# Computed lattice parameter a and minimum optical phonon frequency of crystals of space group P-6m2 that contain sulfur

This table gives calculated values of the lattice parameter a and minimum optical phonon frequency for 8 crystals of space group P-6m2 that contain sulfur. The calculations used rVV10 and were carried out in the unnamed plane-wave code.

| crystal | a (Å) | min. optical phonon at Γ (cm⁻¹) |
|---|---|---|
| ReSnS4 | 3.477 | 26.60 |
| TaMoS4 | 3.291 | 22.84 |
| PtMoS4 | 3.321 | 22.67 |
| NbReMo2S8 | 3.276 | 18.36 |
| KGaSeS | 3.654 | 10.47 |
| TaSnS4 | 3.498 | -57.38 |
| NbSnS4 | 3.514 | -58.59 |
| ZrSnTe2S2 | 3.824 | -97.75 |

- Of all the entries, ReSnS4 shows the highest minimum optical phonon frequency (26.60 cm⁻¹), while ZrSnTe2S2 shows the lowest minimum optical phonon frequency (-97.75 cm⁻¹).
- As a rule, though with some deviations, the crystals whose minimum optical phonon frequency is higher are those whose lattice parameter a is smaller.
- A counterexample is provided by ReSnS4 and NbReMo2S8. With a minimum optical phonon frequency of 26.60 cm⁻¹, ReSnS4 exceeds the 18.36 cm⁻¹ of NbReMo2S8 in this respect, yet its lattice parameter a is larger: 3.477 Å, as opposed to 3.276 Å for NbReMo2S8.
- On average, the minimum optical phonon frequency is -46.78 cm⁻¹ for the 4 crystals that contain tin and 18.59 cm⁻¹ for the others.

Where a phonon frequency in the table is negative, the value is to be read as imaginary, and the structure is accordingly not stable in this form.